### Crystals of space group Immm and their density and volume per atom

The numbers below are calculated, not measured. They give density and volume per atom for 8 crystals of space group Immm, from LDA runs in VASP. I didn't calculate the mean atomic mass. It's taken from the formula of each crystal.

| crystal | density (g/cm³) | volume per atom (Å³) | mean atomic mass (u) |
|---|---|---|---|
| TiSi2 | 4.3 | 13.54 | 34.68 |
| Hf | 14.5 | 20.50 | 178.49 |
| Y2AlSi2 | 4.5 | 19.38 | 52.19 |
| GaSb | 7.2 | 22.19 | 95.74 |
| Cu | 9.6 | 10.94 | 63.55 |
| NbPd2 | 11.4 | 14.89 | 101.92 |
| LiC | 1.5 | 10.72 | 9.48 |
| LuC2 | 8.7 | 12.70 | 66.33 |

Of all these crystals, Hf has the highest density and LiC the lowest. The values are 14.5 g/cm³ and 1.5 g/cm³. If you sort by mean atomic mass, the density mostly rises along with it. A higher mean atomic mass tends to mean a higher density. Cu and GaSb are a counterexample. With 95.74 u against 63.55 u, GaSb has the higher mean atomic mass. But its density is lower: 7.2 g/cm³, against 9.6 g/cm³ for Cu. Each atom in GaSb takes up 22.19 Å³, in Cu only 10.94 Å³. So GaSb is less dense, although its atoms are heavier.

LDA usually gives volumes slightly smaller than measured. So the densities come out slightly too high.